The table below lists the change in volume per atom and substitution energy of 19 point defects in crystals that contain silver, calculated with MACE-MPA-0 in MACE.

```
crystal      crystal structure                      defect  change in volume (%)  substitution energy (eV)
AlAgO2                P6_3/mmc  Cd-doped, cell of 32 atoms                   4.2                       6.9
AlAgSe2                  I-42d  Zn-doped, cell of 32 atoms                   0.7                       0.8
Al4Ag3                  I4/mmm  Au-doped, cell of 35 atoms                   0.0                      -0.1
TaAgS3                    Cmcm  Nb-doped, cell of 30 atoms                   0.1                       0.1
ScAgSn                   P-62m  In-doped, cell of 27 atoms                   0.0                       0.3
ZnCuAgSnTe4                I-4  Ga-doped, cell of 40 atoms                   0.4                       0.2
InAgSe2                   R-3m  Zn-doped, cell of 28 atoms                  -1.6                       0.6
Ag2S                      Cmcm   I-doped, cell of 24 atoms                   3.9                       0.4
LiAgF2                   I-42d  Cd-doped, cell of 32 atoms                   3.5                       2.4
AlAgTe2                   P3m1  Hg-doped, cell of 36 atoms                   1.3                       0.0
AlAgRhRu                 F-43m  Mn-doped, cell of 32 atoms                   0.4                      -0.7
Ag                         fcc  Sn-doped, cell of 27 atoms                   1.1                      -0.1
TiAg                    P4/nmm  Mn-doped, cell of 32 atoms                  -0.6                       0.6
BeAg2SnS4                  I-4   V-doped, cell of 32 atoms                  -1.7                      -0.9
In2Ag                   I4/mcm  Au-doped, cell of 24 atoms                  -0.1                      -0.4
Ag3SbS3                    R3c  Mg-doped, cell of 28 atoms                   1.4                      -1.3
Ag3Au               Cu3Au type  Zn-doped, cell of 32 atoms                  -0.5                       0.1
Mg2InAgTe4               I-42m  Cd-doped, cell of 40 atoms                   0.4                       0.1
In2Ag9Au                P4/mmm  Cd-doped, cell of 24 atoms                  -0.3                       0.0
```

The substitution energy does not follow the change in volume per atom in any recognisable pattern here. Of the crystals listed, Cd-doped AlAgO2 has the highest substitution energy, at 6.9 eV, while Mg-doped Ag3SbS3 has the lowest, at -1.3 eV. Only neutral defects are considered here, and the energies assume exchange of atoms with the pure elements.